Here you find calculated density, formation energy and mean nearest-neighbour distance for 9 crystals of space group Cm that contain antimony. The method is PBE, and the program is the unnamed code. No calculation is needed for the mean atomic mass. The formula gives it.

| crystal | density (g/cm³) | formation energy (eV/atom) | mean atomic mass (u) | mean nearest-neighbour distance (Å) |
|---|---|---|---|---|
| Al6SbAs3P2 | 3.352 | -0.456 | 47.53 | 2.445 |
| AlGa3SbAsP2 | 4.348 | -0.323 | 61.85 | 2.442 |
| Ga6SbAs3P2 | 4.830 | -0.316 | 68.90 | 2.458 |
| GaB5Sb6 | 5.920 | 0.378 | 71.19 | 2.312 |
| AlGa4Sb3AsP | 4.845 | -0.231 | 77.71 | 2.533 |
| In6SbAs3P2 | 5.138 | -0.197 | 91.45 | 2.641 |
| GaInSbAs | 5.312 | -0.180 | 95.31 | 2.600 |
| GaIn2Sb2P | 5.178 | -0.163 | 95.64 | 2.567 |
| GaIn2Sb3 | 5.369 | -0.112 | 110.77 | 2.768 |

GaB5Sb6 has the smallest mean nearest-neighbour distance of all entries. GaIn2Sb3 has the largest mean nearest-neighbour distance. Compare the mean nearest-neighbour distance and mean atomic mass columns. Mostly, where the mean nearest-neighbour distance is larger, the mean atomic mass is higher too. Compare Al6SbAs3P2 (mean nearest-neighbour distance 2.445 Å, mean atomic mass 47.53 u) with GaB5Sb6 (mean nearest-neighbour distance 2.312 Å, mean atomic mass 71.19 u). Al6SbAs3P2 has the larger mean nearest-neighbour distance, yet the lower mean atomic mass.